# Density of states near the Fermi level and maximum zone-centre phonon frequency without LO shift calculated for crystals of two elements

Calculated values of the density of states near the Fermi level and maximum zone-centre phonon frequency without LO shift are reported for 15 crystals of two elements. The unnamed code was used throughout, with HSEsol as the method.

\begin{tabular}{lrrr}
\hline
crystal & structure & DOS within 0.2 eV of the Fermi level (states/eV per atom) & max. phonon at Γ, no LO shift (cm⁻¹) \\
\hline
TiSi2 & Cmcm & 0.187 & 485.01 \\
AlRu & CsCl type & 0.611 & 325.66 \\
Pd3Se2 & R32 & 0.276 & 231.51 \\
TaS & NiAs type & 0.462 & 406.66 \\
MoSi2 & Cmcm & 0.277 & 382.95 \\
IrMo & Pmma & 0.517 & 232.45 \\
NbSi2 & Cmcm & 0.309 & 454.19 \\
Zr2N & CdI2 type & 0.641 & 527.41 \\
VCo & CsCl type & 0.247 & 263.06 \\
Ti3Sn & Cu3Au type & 0.820 & 264.18 \\
PtRu3 & Cu3Au type & 0.720 & 199.49 \\
CoMo & Pmma & 0.617 & 271.68 \\
AlNi & CsCl type & 0.295 & 300.56 \\
VSi2 & Cmcm & 0.293 & 486.94 \\
BaSi2 & CdI2 type & 0.224 & 423.58 \\
\hline
\end{tabular}

The highest density of states near the Fermi level in the table is found for Ti3Sn (0.820 states/eV per atom), and the lowest for TiSi2 (0.187 states/eV per atom). Within this set, the maximum zone-centre phonon frequency without LO shift and the density of states near the Fermi level appear to be unrelated. For the 5 crystals that contain silicon, the density of states near the Fermi level averages 0.258 states/eV per atom, against 0.521 states/eV per atom for all other entries.